## Table of band gap and effective electron mass for crystals of four elements

The table below lists the band gap and effective electron mass of 14 crystals of four elements, as calculated with PBE in GPAW. The geometries were taken from an earlier relaxation with PBEsol. Mean atomic masses were derived from the formulas and are not outputs of the calculations.

| crystal | band gap (eV) | electron mass (mₑ) | mean atomic mass (u) |
|---|---|---|---|
| ZrHf2TiO8 (I-4) | 3.5 | 2.97 | 52.0 |
| Ti2GeSnO8 (P-1) | 1.5 | 1.06 | 34.6 |
| GeCN2O (Cc) | 4.1 | 0.81 | 25.7 |
| CsSnI2Cl (Pmmm) | 1.6 | 0.80 | 108.2 |
| Ca2ZrTiO6 (P4mm) | 3.1 | 0.78 | 31.5 |
| K2MgH2F2 (I4/mmm) | 4.8 | 0.70 | 20.4 |
| NaTi2BiO6 (P4/mmm) | 2.0 | 0.70 | 42.4 |
| Ba2HfTiO6 (Fm-3m) | 2.5 | 0.64 | 59.7 |
| HfZnCu2S4 (I-4) | 1.3 | 0.57 | 62.4 |
| HfGeSn2O8 (Pm) | 1.7 | 0.33 | 51.4 |
| LuGa2InO6 (Cm) | 2.0 | 0.25 | 52.5 |
| KAg2PS4 (I-42m) | 1.3 | 0.24 | 51.8 |
| Al2Ga2Bi2Se9 (Pbam) | 0.5 | 0.15 | 88.1 |
| InCd2AgS4 (Pmn2_1) | 0.8 | 0.11 | 72.0 |

Of the crystals listed, K2MgH2F2 has the largest band gap, 4.8 eV, and Al2Ga2Bi2Se9 has the smallest band gap, 0.5 eV. When the crystals are compared in pairs, the one with the larger band gap usually has the lower mean atomic mass. Compare Ba2HfTiO6 and Ti2GeSnO8: the band gap is larger for Ba2HfTiO6 (2.5 eV against 1.5 eV), whereas the mean atomic mass of Ba2HfTiO6 is higher (59.7 u against 34.6 u). This does not follow the tendency. No statement on the synthesis of these crystals is implied by the calculations, and a number of them are hypothetical.